Table of ionisation energy, surface energy and minimum direct gap for films that contain zirconium

In the table, 19 films that contain zirconium are listed together with their ionisation energy, surface energy and minimum direct gap, obtained from PBE calculations performed in VASP.

| crystal | crystal structure | film | ionisation energy (eV) | surface energy (J/m²) | minimum direct gap (eV) |
|---|---|---|---|---|---|
| ZrSnSe4(110) | Imma | 10.9 Å | 5.9 | 0.2 | 0.62 |
| ZrSeS(110) | Imma | 5.3 Å | 5.8 | 0.4 | 1.27 |
| Na4ZrCO6(100) | C2 | 14.0 Å | 4.4 | 0.5 | 3.09 |
| ZrTiPb2O6(010) | Amm2 | 8.0 Å | 5.1 | 0.6 | 2.68 |
| ZrTiS4(010) | P2_1/m | 5.6 Å | 6.1 | 0.6 | 0.62 |
| SrZrTiPbO6(100) | I-4 | 5.7 Å | 5.0 | 0.7 | 3.30 |
| Zr3HfO8(001) | Immm | 6.9 Å | 7.4 | 0.7 | 3.73 |
| ZrSO(100) | P4/nmm | 7.2 Å | 5.9 | 0.8 | 1.87 |
| ZrHfTi2O8(010) | Imm2 | 10.1 Å | 7.1 | 0.8 | 1.76 |
| ZrTiO4(001) | P2/c | 5.2 Å | 6.2 | 0.9 | 3.00 |
| MgZrO3(11-20) | R3c | 5.3 Å | 6.3 | 1.0 | 4.23 |
| Sr2ZrTiO6(100) | I4/m | 8.5 Å | 5.9 | 1.0 | 2.87 |
| SrZrO3(001) | Pnma | 5.8 Å | 5.3 | 1.0 | 3.33 |
| Ce2ZrO6(10-10) | P-3m1 | 6.6 Å | 5.7 | 1.1 | 1.88 |
| ZrHf3O8(010) | Cmmm | 10.4 Å | 7.0 | 1.1 | 2.82 |
| Y2ZrCdO6(001) | P2_1/c | 11.5 Å | 5.2 | 1.1 | 2.05 |
| Zr2Rh2BiSb(11-20) | R3m | 9.0 Å | 4.0 | 1.4 | 0.22 |
| ZrSiN2O(010) | Cc | 5.7 Å | 6.2 | 1.4 | 2.46 |
| ZrHfO4(001) | P2_1 | 10.6 Å | 4.6 | 2.0 | 3.00 |

For the crystals listed here, the minimum direct gap and the surface energy appear to be unrelated. The 15 crystals that contain oxygen have a mean minimum direct gap of 2.80 eV, against 0.68 eV for the rest.